For 17 films that contain oxygen, we calculated the electron affinity and band gap with LDA, using SIESTA 5.4.2. The results are collected in the table that follows. These calculations start from structures that had already been relaxed, using PBEsol rather than the method applied here.

| crystal | crystal structure | film | electron affinity (eV) | band gap (eV) |
|---|---|---|---|---|
| SnO2(001) | Pbcn | 5.3 Å | 6.7 | 0.8 |
| ZnWO4(001) | P2/c | 7.4 Å | 5.7 | 2.0 |
| GeO2(101) | rutile | 4.8 Å | 5.7 | 3.4 |
| SiO2(0001) | P3_121 | 10.9 Å | 4.9 | 3.7 |
| HfTiO4(010) | Pc | 4.9 Å | 4.6 | 3.4 |
| ZrO2(100) | – | 8 Å, O at the surface | 4.0 | 3.4 |
| Al2O3(11-20) | R3m | 9.1 Å | 3.8 | 3.3 |
| ZrHfO4(010) | P2_1/c | 4.8 Å | 3.4 | 4.3 |
| AlNO4(100) | P2_1 | 3.9 Å | 3.1 | 5.0 |
| YScO3(100) | C2/m | 11.6 Å | 2.5 | 3.6 |
| Li4TaAlO6(010) | Amm2 | 10.3 Å | 2.3 | 3.1 |
| SrHfO3(100) | Pnma | 8.6 Å | 2.3 | 3.7 |
| Y2Si2O7(110) | C2/m | 10.7 Å | 2.2 | 4.3 |
| MgGeO3(0001) | R-3 | 9.2 Å | 2.2 | 3.8 |
| RbAuO(110) | I4/mmm | 20.9 Å | 1.9 | 1.5 |
| HfO2(010) | P2_1/c | 10.3 Å | 1.6 | 2.2 |
| Ba2ZnO3(001) | C2/c | 6.2 Å | 1.4 | 2.3 |

The band gap ranges from 0.8 eV for SnO2(001) up to 5.0 eV for AlNO4(100). There is no evident pattern connecting the electron affinity with the band gap among these crystals.